Computed density, density of states near the Fermi level and mean nearest-neighbour distance of crystals that contain gallium

For 8 crystals that contain gallium, the density, density of states near the Fermi level and mean nearest-neighbour distance given here were obtained from calculations with LDA, performed in VASP 6.6.1. Unlike the other quantities, the mean atomic mass is determined by the formula alone and was not calculated.

```
crystal            mean atomic mass (u)  density (g/cm³)  DOS within 0.2 eV of the Fermi level (states/eV per atom)  mean nearest-neighbour distance (Å)
GaInBi2 (R3m)                       151              7.4                                                        0.1                                 2.76
GaMoO4 (Cmmm)                        38              6.2                                                        0.2                                 1.92
Li2Zn2GaSb (R3m)                     56              5.3                                                        0.3                                 2.62
Ti2GaC (P6_3/mmc)                    44              5.7                                                        0.3                                 2.25
GaMo3 (Pm-3n)                        89             10.2                                                        0.4                                 2.52
Ba2GaSbS6 (Fm-3m)                    66              4.7                                                        0.4                                 2.61
Zr2Ga (I4/mcm)                       84              7.3                                                        0.9                                 2.78
GaInCo4 (P-6m2)                      70              9.7                                                        1.7                                 2.36
```

The mean nearest-neighbour distance and the mean atomic mass vary largely in the same direction: a larger mean nearest-neighbour distance usually coincides with a higher mean atomic mass. One deviation concerns Li2Zn2GaSb and GaMo3. The mean nearest-neighbour distance is larger for Li2Zn2GaSb, at 2.62 Å against 2.52 Å, but the mean atomic mass of Li2Zn2GaSb, 56 u, is lower than that of GaMo3, 89 u. With mean nearest-neighbour distances of 2.76 Å and 2.78 Å, GaInBi2 and Zr2Ga are nearly alike in this respect. Their mean atomic masses, however, are 151 u and 84 u respectively.